**Lattice parameter a, shear modulus and minimum optical phonon frequency of crystals of space group Fm-3m that contain oxygen**

Calculations with MACE-MPA-0 in MACE were carried out for 12 crystals of space group Fm-3m that contain oxygen, and the resulting lattice parameter a, shear modulus and minimum optical phonon frequency are collected in the table.

```json
[
  {"crystal": "YScAl2O6", "a (Å)": 7.347, "shear modulus (GPa)": 125.23, "min. optical phonon at Γ (cm⁻¹)": -331.7},
  {"crystal": "MnCd2SiO6", "a (Å)": 7.418, "shear modulus (GPa)": 69.83, "min. optical phonon at Γ (cm⁻¹)": -280.0},
  {"crystal": "Ti2SnPbO6", "a (Å)": 7.915, "shear modulus (GPa)": 86.18, "min. optical phonon at Γ (cm⁻¹)": -187.1},
  {"crystal": "Ba2AlOsO6", "a (Å)": 7.996, "shear modulus (GPa)": 74.22, "min. optical phonon at Γ (cm⁻¹)": 128.7},
  {"crystal": "Ba2TaAlO6", "a (Å)": 8.048, "shear modulus (GPa)": 93.41, "min. optical phonon at Γ (cm⁻¹)": 132.9},
  {"crystal": "K2ZrRuO6", "a (Å)": 8.126, "shear modulus (GPa)": 74.74, "min. optical phonon at Γ (cm⁻¹)": 136.0},
  {"crystal": "KYSn2O6", "a (Å)": 8.138, "shear modulus (GPa)": 87.62, "min. optical phonon at Γ (cm⁻¹)": -285.3},
  {"crystal": "NaScZr2O6", "a (Å)": 8.288, "shear modulus (GPa)": 70.12, "min. optical phonon at Γ (cm⁻¹)": -319.0},
  {"crystal": "Ba2TiPbO6", "a (Å)": 8.364, "shear modulus (GPa)": 72.59, "min. optical phonon at Γ (cm⁻¹)": 47.3},
  {"crystal": "Sr2AgIO6", "a (Å)": 8.388, "shear modulus (GPa)": 30.46, "min. optical phonon at Γ (cm⁻¹)": -165.8},
  {"crystal": "Ba2TlRuO6", "a (Å)": 8.471, "shear modulus (GPa)": 47.21, "min. optical phonon at Γ (cm⁻¹)": -115.2},
  {"crystal": "Ba2SnPbO6", "a (Å)": 8.531, "shear modulus (GPa)": 67.35, "min. optical phonon at Γ (cm⁻¹)": -108.0}
]
```

- The highest shear modulus in the table is found for YScAl2O6 (125.23 GPa), and the lowest shear modulus for Sr2AgIO6 (30.46 GPa).
- Where a crystal has a larger lattice parameter a than another, its shear modulus is in most cases lower.
- An exception is found for KYSn2O6 and MnCd2SiO6: KYSn2O6 has the larger lattice parameter a of the two (8.138 Å against 7.418 Å), yet its shear modulus is higher (87.62 GPa against 69.83 GPa).

Any phonon frequency shown with a minus sign is imaginary. Its presence means that the structure cannot be regarded as stable in this form.